## Calculated formation energy, elastic constant C13 and elastic constant C11 for crystals of space group R-3m

The following 17 crystals of space group R-3m were calculated with SevenNet-l3i5. The program was SevenNet. The table shows their formation energy, elastic constant C13 and elastic constant C11.

```json
[
  {"crystal": "Mg5Zn2O7", "formation energy (eV/atom)": -2.30, "C13 (GPa)": 81.10, "C11 (GPa)": 276.84},
  {"crystal": "ZrHf3N4", "formation energy (eV/atom)": -1.78, "C13 (GPa)": 192.10, "C11 (GPa)": 416.04},
  {"crystal": "Ti4AlN5", "formation energy (eV/atom)": -1.65, "C13 (GPa)": 184.83, "C11 (GPa)": 471.54},
  {"crystal": "Ga3InCd2O8", "formation energy (eV/atom)": -1.58, "C13 (GPa)": 104.17, "C11 (GPa)": 220.66},
  {"crystal": "AlGa3Ag4O8", "formation energy (eV/atom)": -1.41, "C13 (GPa)": 81.42, "C11 (GPa)": 221.22},
  {"crystal": "Cs4NbTlBr12", "formation energy (eV/atom)": -1.34, "C13 (GPa)": 4.86, "C11 (GPa)": 11.44},
  {"crystal": "KBiO2", "formation energy (eV/atom)": -1.31, "C13 (GPa)": 30.53, "C11 (GPa)": 130.55},
  {"crystal": "Hf2Cr3CN4", "formation energy (eV/atom)": -0.81, "C13 (GPa)": 200.32, "C11 (GPa)": 415.82},
  {"crystal": "TiMo2B6", "formation energy (eV/atom)": -0.60, "C13 (GPa)": 212.98, "C11 (GPa)": 471.17},
  {"crystal": "Sn2SeS3", "formation energy (eV/atom)": -0.36, "C13 (GPa)": 18.74, "C11 (GPa)": 56.21},
  {"crystal": "BePbS2", "formation energy (eV/atom)": -0.35, "C13 (GPa)": 45.09, "C11 (GPa)": 42.83},
  {"crystal": "Li4Cd2SnPb", "formation energy (eV/atom)": -0.31, "C13 (GPa)": 20.97, "C11 (GPa)": 47.84},
  {"crystal": "Rh3Ge2Se2", "formation energy (eV/atom)": -0.28, "C13 (GPa)": 40.29, "C11 (GPa)": 104.59},
  {"crystal": "InCuSe2", "formation energy (eV/atom)": -0.27, "C13 (GPa)": 49.06, "C11 (GPa)": 81.68},
  {"crystal": "In2AuPtGe2", "formation energy (eV/atom)": -0.26, "C13 (GPa)": 55.75, "C11 (GPa)": 86.83},
  {"crystal": "SiGe5N8", "formation energy (eV/atom)": -0.14, "C13 (GPa)": 102.59, "C11 (GPa)": 456.46},
  {"crystal": "Nb2W3", "formation energy (eV/atom)": -0.09, "C13 (GPa)": 212.11, "C11 (GPa)": 317.81}
]
```

At the top of the range lies Nb2W3, with a formation energy of −0.09 eV/atom. At the bottom lies Mg5Zn2O7, with −2.30 eV/atom. The table gives no sign of a clear link between the formation energy and the elastic constant C11. On average, the formation energy is −1.65 eV/atom for the 4 crystals that contain oxygen, and −0.63 eV/atom for the rest.

The results say nothing about whether every crystal here can be made. Several may exist only on paper.